## Volume per atom and formation energy across crystals that contain aluminium

Values for volume per atom and formation energy of 9 crystals that contain aluminium come from MACE-MPA-0+D3(BJ) calculations run in MACE. Mean atomic mass comes straight from the formula, not from the calculations.

| crystal | structure | volume per atom (Å³) | formation energy (eV/atom) | mean atomic mass (u) |
|---|---|---|---|---|
| Al3Ga2Sb2As3 | Cm | 24.9 | −0.25 | 69 |
| Al2GaInO6 | R3 | 9.8 | −2.56 | 33 |
| AlGa9In2Se3S9 | P31m | 23.7 | −0.68 | 59 |
| LuYAl2O6 | I-42m | 9.9 | −3.53 | 41 |
| Al6GaP7 | R3m | 20.2 | −0.56 | 32 |
| AlB3P2N2 | Pmm2 | 13.2 | −0.19 | 19 |
| AlCuS2 | I-42d | 18.1 | −0.88 | 39 |
| ScAl2N3 | P3m1 | 11.7 | −1.50 | 23 |
| SrHfAl2O6 | P4/mmm | 10.1 | −3.17 | 42 |

At −0.19 eV/atom, the formation energy of AlB3P2N2 is the highest here. The formation energy of LuYAl2O6, −3.53 eV/atom, is the lowest. A higher formation energy usually goes with a larger volume per atom. AlB3P2N2 breaks the pattern relative to AlGa9In2Se3S9, with a higher formation energy (−0.19 eV/atom vs −0.68 eV/atom) but a smaller volume per atom (13.2 Å³ vs 23.7 Å³). Split the table: the 3 crystals that contain oxygen average −3.09 eV/atom in formation energy, the others −0.68 eV/atom.